Table of volume per atom and density of states near the Fermi level for crystals that contain aluminium

For each of 9 crystals that contain aluminium, the table records the volume per atom and density of states near the Fermi level as calculated with PBEsol in GPAW 26.7.0.

| crystal | structure | volume per atom (Å³) | DOS within 0.2 eV of the Fermi level (states/eV per atom) |
|---|---|---|---|
| AlC | P6_3/mmc | 11.43 | 0.485 |
| Al2SeO2 | I4/mmm | 12.32 | 0.139 |
| Al4Co | I4/m | 13.93 | 0.468 |
| Al5Ni | Amm2 | 14.74 | 0.438 |
| AlGaCu | Fmmm | 14.78 | 0.339 |
| Al6CoNiRu | P3m1 | 15.41 | 0.524 |
| Hf3TiAl2C2 | P3m1 | 15.72 | 0.319 |
| Al5Ag3 | P4/mmm | 16.44 | 0.342 |
| Nb2Al | P6_3/mmc | 16.81 | 0.745 |

The values give no sign of a systematic link between the density of states near the Fermi level and the volume per atom. The volume per atom is largest for Nb2Al and smallest for AlC, the two values being 16.81 Å³ and 11.43 Å³.